**Calculated band gap on the k-point mesh and maximum atomic spin moment of crystals of space group Ccc2 that contain oxygen**

We calculated the band gap on the k-point mesh and maximum atomic spin moment for 11 crystals of space group Ccc2 that contain oxygen and collected the results in the table below. The method was r2SCAN, and the program was VASP. All structures had been relaxed with PBE+U before we ran the calculations described here. A gap below 0.1 eV counts as zero.

```
crystal   gap on the k-point mesh (eV)  max. spin moment of an atom (μB)
SrFeBO4                           2.57                              3.94
CaMnCO4                           2.47                              4.35
MgMnBO4                           2.22                              3.69
CaAlFeO4                          2.18                              4.01
MgCrBO4                           1.84                              2.75
MgGaFeO4                          1.26                              4.08
CaCrBO4                           0.78                              2.84
CaVBO4                            0.70                              1.86
MgCoBO4                           0.58                              2.83
SrVBO4                            0.49                              1.86
NiPbBO4                           0.00                              1.82
```

Looking down the band gap on the k-point mesh column, we found the largest value for SrFeBO4 (2.57 eV) and the smallest for NiPbBO4 (0.00 eV). As a rule, a larger maximum atomic spin moment went along with a larger band gap on the k-point mesh in this table. The rule was a tendency, and it had exceptions. The trend breaks for MgGaFeO4 and MgMnBO4. Although the maximum atomic spin moment of MgGaFeO4 is larger (4.08 μB, compared with 3.69 μB for MgMnBO4), the band gap on the k-point mesh of MgGaFeO4 is smaller (1.26 eV, compared with 2.22 eV). A second case that broke the pattern involved CaCrBO4 and MgCrBO4. For CaCrBO4 we obtained a maximum atomic spin moment of 2.84 μB and a band gap on the k-point mesh of 0.78 eV, and for MgCrBO4 a maximum atomic spin moment of 2.75 μB and a band gap on the k-point mesh of 1.84 eV. So CaCrBO4 had the larger maximum atomic spin moment, but its band gap on the k-point mesh was smaller. Averaged over the 3 crystals that contain iron, the band gap on the k-point mesh was 2.00 eV. Averaged over the others, it was 1.14 eV.